We calculated the volume per atom and density of 12 crystals of space group R3 with PET-OMat-S in UPET, and the results are listed below.

```
crystal     volume per atom (Å³)  density (g/cm³)
AlGa3O6                    9.743             5.66
Ga2InN3                   13.139             6.24
Al2GaInSe6                22.759             5.20
Li7SbO6                    9.508             3.32
CuAuSn2                   21.716             9.52
WSiSnO6                   13.454             5.85
MnIr3Si4                  13.534            11.41
V3Al3P8                   22.101             2.58
Ti3InO6                   11.389             5.17
GaIn3O6                   12.412             6.83
Mg2NbAlO6                 10.569             4.16
Al2GaInO6                 10.122             5.49
```

Looking down the density column, the largest value belongs to MnIr3Si4 (11.41 g/cm³) and the smallest to V3Al3P8 (2.58 g/cm³). The volume per atom does not follow the density in any obvious way across this set of crystals. To find the density, divide the mean atomic mass by the volume per atom. Using u for mass and Å³ for volume, a factor of 1.6605 converts the result to g/cm³. The 5 crystals that contain aluminium have a mean density of 4.62 g/cm³. The others average 6.91 g/cm³. With density values of 5.20 g/cm³ and 5.17 g/cm³, Al2GaInSe6 and Ti3InO6 are hard to tell apart, but their volume per atom of 22.759 Å³ and 11.389 Å³ sets them clearly apart.